Calculated minimum direct gap and electron affinity of films with (010) faces

For 15 films with (010) faces, minimum direct gap and electron affinity were computed with SIESTA at the PBE level and are collected below. All structures had previously been relaxed at the PBEsol level.

<table>
<tr><th>crystal</th><th>crystal structure</th><th>film</th><th>minimum direct gap (eV)</th><th>electron affinity (eV)</th></tr>
<tr><td>PtI2(010)</td><td>P2_1/c</td><td>8.5 Å</td><td>0.723</td><td>4.88</td></tr>
<tr><td>NbVO5(010)</td><td>Cm</td><td>5.5 Å</td><td>1.873</td><td>4.57</td></tr>
<tr><td>IrSbTe(010)</td><td>Pca2_1</td><td>12.8 Å</td><td>0.662</td><td>4.41</td></tr>
<tr><td>Ge4Te2SeS(010)</td><td>Cm</td><td>6.0 Å</td><td>0.882</td><td>4.12</td></tr>
<tr><td>AlGa2SbAs2(010)</td><td>Imm2</td><td>8.3 Å</td><td>1.074</td><td>3.85</td></tr>
<tr><td>SiGe(010)</td><td>Imm2</td><td>12.9 Å, H-capped</td><td>0.694</td><td>3.83</td></tr>
<tr><td>TaAlO4(010)</td><td>Pbcn</td><td>11.3 Å</td><td>3.341</td><td>3.68</td></tr>
<tr><td>YTlBr4(010)</td><td>Cmmm</td><td>15.7 Å</td><td>2.804</td><td>3.51</td></tr>
<tr><td>Cd5Te4Se(010)</td><td>R3m</td><td>6.8 Å</td><td>1.721</td><td>3.47</td></tr>
<tr><td>YNbO4(010)</td><td>C2/c</td><td>10.9 Å</td><td>3.392</td><td>3.44</td></tr>
<tr><td>Al3In2As4P(010)</td><td>Imm2</td><td>4.1 Å</td><td>1.757</td><td>3.42</td></tr>
<tr><td>AlIn4Sb2P3(010)</td><td>R3m</td><td>4.3 Å</td><td>1.824</td><td>3.42</td></tr>
<tr><td>Zn2SeS(010)</td><td>Cm</td><td>3.9 Å</td><td>3.234</td><td>2.60</td></tr>
<tr><td>ZrHfO4(010)</td><td>P2_1/m</td><td>7.1 Å</td><td>3.566</td><td>2.14</td></tr>
<tr><td>La3YO6(010)</td><td>Cm</td><td>3.9 Å</td><td>3.477</td><td>0.71</td></tr>
</table>

We find the smallest electron affinity for La3YO6(010), 0.71 eV, and the largest for PtI2(010), 4.88 eV. Where the minimum direct gap is larger, the electron affinity is usually smaller. An exception is TaAlO4(010), whose minimum direct gap of 3.341 eV exceeds that of Al3In2As4P(010) (1.757 eV), yet whose electron affinity (3.68 eV) is larger than that of Al3In2As4P(010) (3.42 eV). Among the 3 crystals that contain yttrium, the mean electron affinity is 2.55 eV. For all others it is 3.70 eV.